## Computed formation energies of crystals that contain zirconium

This table holds calculated formation energies for 16 crystals that contain zirconium. The calculations used PBE and were run in VASP. The mean atomic mass in the table is not a result of the calculations. It follows from the formula of each crystal.

```
crystal        structure  formation energy (eV/atom)  mean atomic mass (u)
ZrTi2             I4/mmm                        0.07                 62.32
Zr2Hf3              C2/m                        0.00                143.58
ZrSi3Ge2C2            Pm                       -0.02                 43.10
Zr6Co6Ni17         Fm-3m                       -0.31                 65.47
ZrFe4As2        P4_2/mnm                       -0.40                 66.35
Zr4Zn2In2NiPd       Amm2                       -0.44                 89.04
ZrTa2Si6            C222                       -0.50                 69.07
Zr2GaNi3        P6_3/mmc                       -0.52                 71.38
Zr4ZnAlC2          P-6m2                       -0.63                 60.16
ZrTiSe4            P-4m2                       -0.90                 75.83
Zr7HfSi8              C2                       -0.93                 65.11
ZrHf2SnS8            R3m                       -0.96                 68.62
ZrHf2C3             Immm                       -0.98                 80.71
ZrTi3B8           P6/mmm                       -1.02                 26.78
Zr4Nb2N3            C2/m                       -1.13                 65.86
ZrHf6TiC2N6           Pm                       -1.58                 82.38
```

The formation energy does not follow the mean atomic mass in any clear way here. The highest formation energy in the table belongs to ZrTi2 (0.07 eV/atom), the lowest to ZrHf6TiC2N6 (-1.58 eV/atom).